This table lists 11 sheets that contain germanium together with their mean nearest-neighbour distance and effective hole mass, each computed with rVV10 as implemented in the unnamed plane-wave code.

```
crystal	form	mean nearest-neighbour distance (Å)	hole mass (mₑ)
TiGeTe6	single layer	2.834	0.131
InGeTe3	single layer	2.687	0.228
GeSe	single layer	2.581	0.267
GeSnSeS	4 layers	2.586	0.457
GeBiTe3	2 layers	2.725	0.464
GeBi2Te4	single layer	3.064	0.548
Ge2SeS	2 layers	2.509	0.587
Ge3As2P	single layer	2.439	1.204
GeS	2 layers	2.466	1.517
GeSnF4	single layer	2.008	2.292
MgGeSn2O4	single layer	2.054	4.031
```

A larger effective hole mass is, for the most part, accompanied by a smaller mean nearest-neighbour distance. One exception is GeBi2Te4 relative to InGeTe3. The effective hole mass is 0.548 mₑ for GeBi2Te4 and 0.228 mₑ for InGeTe3, but the mean nearest-neighbour distance of GeBi2Te4, 3.064 Å, is larger than the 2.687 Å of InGeTe3. The mean nearest-neighbour distance is largest for GeBi2Te4, at 3.064 Å, and smallest for GeSnF4, at 2.008 Å.